I have now computed volume per atom, density, effective electron mass and band gap for 7 crystals of space group Fm-3m with WC, running SIESTA, and the results are collected in the following table. These results do not establish that all of the crystals can be made. Some of them exist so far only on paper.

```
crystal    volume per atom (Å³)  density (g/cm³)  electron mass (mₑ)  band gap (eV)
Rb2KScF6                  18.27             3.35               0.518            6.6
Rb2SnCl6                  27.54             3.37               0.439            2.0
Li2PtCl6                  22.80             3.41               0.500            1.3
Ag2PtCl6                  21.98             5.24               0.472            1.1
BaSrZr2O6                 14.43             5.79               0.475            3.1
Ba2TiSnO6                 13.46             6.63               0.453            2.7
Ba2ZnWO6                  13.32             7.73               1.405            3.0
```

I find the highest density for Ba2ZnWO6, at 7.73 g/cm³, and the lowest density for Rb2KScF6, at 3.35 g/cm³. On the whole, a smaller volume per atom is mostly found in the crystals whose density is higher. The trend does not hold for Li2PtCl6 and Rb2KScF6. Although the density of Li2PtCl6 is higher (3.41 g/cm³ compared with 3.35 g/cm³), its volume per atom of 22.80 Å³ is larger than the 18.27 Å³ of Rb2KScF6. For the densities I use the relation density = 1.6605 × (mean atomic mass in u) / (volume per atom in Å³), which gives g/cm³. The density of Rb2KScF6, 3.35 g/cm³, is close to that of Rb2SnCl6, 3.37 g/cm³. The volume per atom is not, since I get 18.27 Å³ and 27.54 Å³. Among the crystals that contain oxygen, 3 in all, the density averages 6.72 g/cm³, against 3.84 g/cm³ for the others.